Maximum zone-centre phonon frequency without LO shift and Young's modulus in crystals of four elements

The values in the following table are the maximum zone-centre phonon frequency without LO shift and Young's modulus of 6 crystals of four elements. I obtained them from PET-OMAD-S+D3(BJ) calculations carried out in UPET 0.3.1.

| crystal | structure | max. phonon at Γ, no LO shift (cm⁻¹) | Young's modulus (GPa) |
|---|---|---|---|
| Y2Sc2AlN5 | R3m | 665.1 | 331 |
| Sc2AlGa2N5 | R3m | 725.5 | 382 |
| GaWBiO6 | P312 | 777.5 | 160 |
| Sc2GaIn2N5 | R3m | 639.1 | 262 |
| AlGaInSb3 | Cm | 318.7 | 62 |
| YBi2SbS6 | Cm | 288.2 | 59 |

Where one crystal has a higher Young's modulus than another, its maximum zone-centre phonon frequency without LO shift is usually higher too. Compare Y2Sc2AlN5 and GaWBiO6. Although the Young's modulus of Y2Sc2AlN5 (331 GPa) is higher than that of GaWBiO6 (160 GPa), the maximum zone-centre phonon frequency without LO shift of Y2Sc2AlN5 (665.1 cm⁻¹) is lower than that of GaWBiO6 (777.5 cm⁻¹).